### Distance to the site's neighbours and change in volume per atom for a set of point defects in crystals that contain germanium

We calculated the distance to the site's neighbours and change in volume per atom of 15 point defects in crystals that contain germanium with MACE-MPA-0, using MACE. The results are collected in the table.

```
crystal,crystal structure,defect,mean distance to neighbours (Å),change in volume (%)
Si3GeO8,C2/m,"B-doped, cell of 36 atoms",1.9516,0.847
GeSnO4,Cmmm,"V-doped, cell of 24 atoms",1.9786,0.644
ZnCdGeSnO6,R3,"Sb-doped, cell of 40 atoms",2.0310,-1.367
Si7Ge3,Cm,"B-doped, cell of 30 atoms",2.0906,-3.162
Li2GePbS4,I-42m,"Si-doped, cell of 32 atoms",2.1435,-0.717
Mg2TiGeO6,R3,"Bi-doped, cell of 40 atoms",2.1602,3.631
Si3Ge4Sn,Cm,16.7% B,2.1799,-4.835
Si9Ge,Cm,"Ga-doped, cell of 30 atoms",2.4000,0.726
Si2Ge3Sn,Cm,4.17% P,2.4552,-0.514
Mn3Ge,Cu3Au type,12.5% Si,2.5498,-1.023
Fe3Ge,Cu3Au type,12.5% As,2.5905,0.067
Pd6Si2Ge,P-62m,"Al-doped, cell of 27 atoms",2.6620,0.481
W3MoSi4Ge4,I4mm,25% In,2.8079,5.384
Ge2TeSe,Cm,"25% Bi, −1% biaxial strain in the (010) plane",2.9588,0.846
CaLi4CdGe2,R-3m,"Sc-doped, cell of 32 atoms",3.0153,-1.805
```

We see no clear connection between the distance to the site's neighbours and the change in volume per atom of these crystals.